### Table: minimum direct gap, ionisation energy and electron affinity for films that contain oxygen

For 10 films that contain oxygen, the minimum direct gap, ionisation energy and electron affinity were computed with PBE+D4 in VASP 6.6.1. The table shows them. These values rest on structures relaxed with PBEsol.

| crystal | crystal structure | film | minimum direct gap (eV) | ionisation energy (eV) | electron affinity (eV) |
|---|---|---|---|---|---|
| Bi2O3(010) | P2_1/c | 12.1 Å | 2.4 | 5.002 | 2.8 |
| Si2N2O(110) | Cmc2_1 | 9.4 Å | 3.8 | 6.681 | 3.0 |
| SiO2(0001) | P3_221 | 9.1 Å | 3.8 | 8.359 | 4.6 |
| Au2O3(010) | Fdd2 | 9.6 Å | 0.3 | 6.480 | 6.3 |
| Al2O3(100) | C2/m | 11.5 Å | 4.6 | 6.916 | 2.5 |
| Ga2O3(0001) | R-3c | 13.4 Å | 2.8 | 6.882 | 4.1 |
| MgZnO2(110) | P4/mmm | 4.2 Å | 2.6 | 4.527 | 3.3 |
| Na2LiN3O6(010) | Imm2 | 15.4 Å | 2.3 | 5.026 | 2.8 |
| GaInO3(0001) | R-3 | 14.1 Å | 1.8 | 6.139 | 4.4 |
| CO2(001) | P4_12_12 | 4.2 Å | 5.5 | 9.217 | 3.8 |

Of the crystals in the table, CO2(001) has the largest minimum direct gap, 5.5 eV, and Au2O3(010) the smallest minimum direct gap, 0.3 eV. In most cases, the crystal with the larger minimum direct gap also has the higher ionisation energy. An exception is MgZnO2(110): its minimum direct gap is larger than that of Au2O3(010) (2.6 eV against 0.3 eV), yet its ionisation energy is lower (4.527 eV against 6.480 eV). Bi2O3(010) is another exception. Its minimum direct gap is larger than that of GaInO3(0001) (2.4 eV against 1.8 eV), yet its ionisation energy is lower (5.002 eV against 6.139 eV).